### A table of density of states near the Fermi level, mean nearest-neighbour distance and density for crystals of space group P6/mmm

Here we have calculated the density of states near the Fermi level, mean nearest-neighbour distance and density for 15 crystals of space group P6/mmm, using PBEsol as the method and VASP 6.6.1 as the program, and collected the results in a table.

```
crystal,DOS within 0.2 eV of the Fermi level (states/eV per atom),mean nearest-neighbour distance (Å),density (g/cm³)
Hf4Tl3,0.3,2.85,14.5
LiPt3B,0.3,2.25,14.2
CuSn,0.4,2.70,8.1
YMg3Si2,0.5,2.80,3.0
MoP2,0.6,2.47,6.5
ThRu3Si2,0.6,2.55,10.2
CoSn,0.7,2.58,9.0
TiP2,0.8,2.50,4.3
LaZn2,0.8,2.84,7.0
GdRu3Si2,0.9,2.53,9.0
Hf4Zn3,0.9,2.71,12.2
Mn3ZnGe2,1.0,2.46,7.2
ThIr5,1.1,2.71,19.0
PrNi2Si3,1.5,2.49,6.7
TmCo3Ag2,2.5,2.59,10.0
```

Reading down the column, we find that the mean nearest-neighbour distance is largest for Hf4Tl3, at 2.85 Å, and smallest for LiPt3B, at 2.25 Å. If we compare the mean nearest-neighbour distance with the density, no clear pattern appears in these data. The mean nearest-neighbour distance of CuSn (2.70 Å) is almost equal to that of ThIr5 (2.71 Å), and yet their values of density are clearly apart: 8.1 g/cm³ for CuSn and 19.0 g/cm³ for ThIr5.